None of the numbers below were measured. The minimum direct gaps of these 16 crystals that contain indium were calculated with LDA in GPAW. Before these calculations, the structures had been relaxed with PBE. Mean atomic masses need no calculations of this kind, since the formula fixes them.

```
crystal      structure  mean atomic mass (u)  minimum direct gap (eV)
Al3In2As3N8         Pm                    40                      0.8
Al2GaInN4         P3m1                    37                      1.1
AlInO3             R3m                    38                      2.2
GaInP2          Pmn2_1                    62                      0.6
AlGaIn2N4         P3m1                    48                      0.4
Sc2AlIn3N6          P1                    45                      1.6
GaInN2            R-3m                    53                      0.4
GaInP2              Cm                    62                      0.6
ScGaIn2N4           Cm                    50                      0.9
Al2InBN4          P3m1                    29                      1.1
Sc2AlInO6           R3                    33                      3.3
ScInCu2O4        P-3m1                    44                      0.9
Y3Al3In2N8          Pm                    43                      1.3
Ga2InP3         Cmc2_1                    58                      0.9
InP               R-3m                    73                      0.2
Al2InN3             Cm                    35                      1.6
```

Crystals with a larger minimum direct gap tend to have a lower mean atomic mass, though not in every case. The trend does not hold for AlInO3 and Al2InBN4. With 2.2 eV against 1.1 eV, AlInO3 is the one whose minimum direct gap is larger, but its mean atomic mass is higher (38 u against 29 u). Likewise, Sc2AlIn3N6 has a larger minimum direct gap than Al3In2As3N8 (1.6 eV and 0.8 eV respectively), yet its mean atomic mass is higher: 45 u, compared with 40 u for Al3In2As3N8. Split the table in two. The 3 crystals that contain oxygen average 2.1 eV in minimum direct gap, the others 0.9 eV.